## Calculated substitution energy, maximum gap near the Fermi level and change in volume per atom of point defects in crystals that contain carbon

For 6 point defects in crystals that contain carbon, the substitution energy, maximum gap near the Fermi level and change in volume per atom given below were calculated with PBE, using VASP.

```
crystal  crystal structure                      defect  substitution energy (eV)  max. gap near the Fermi level (eV)  change in volume (%)
SiC                   R-3m   P-doped, cell of 28 atoms                      0.84                                 0.3                  -1.2
ZrSiC2                P3m1  Ta-doped, cell of 32 atoms                      0.20                                 0.6                  -0.9
HfSi4C5                I-4   N-doped, cell of 40 atoms                     -0.44                                 1.7                  -0.5
Si5SnC6                 Cm  Bi-doped, cell of 48 atoms                      2.86                                 1.3                   0.5
TiSi3C4               P3m1  Al-doped, cell of 32 atoms                      1.57                                 0.8                   1.1
C                  diamond   O-doped, cell of 54 atoms                      5.43                                 1.2                   1.3
```

The substitution energy and the change in volume per atom tend to increase together across the table. Although P-doped SiC has a higher substitution energy than N-doped HfSi4C5 (0.84 eV and -0.44 eV), its change in volume per atom of -1.2 % is smaller than the -0.5 % of N-doped HfSi4C5. The pure elements serve as the reference for exchanged atoms in the defect energies, all defects being neutral.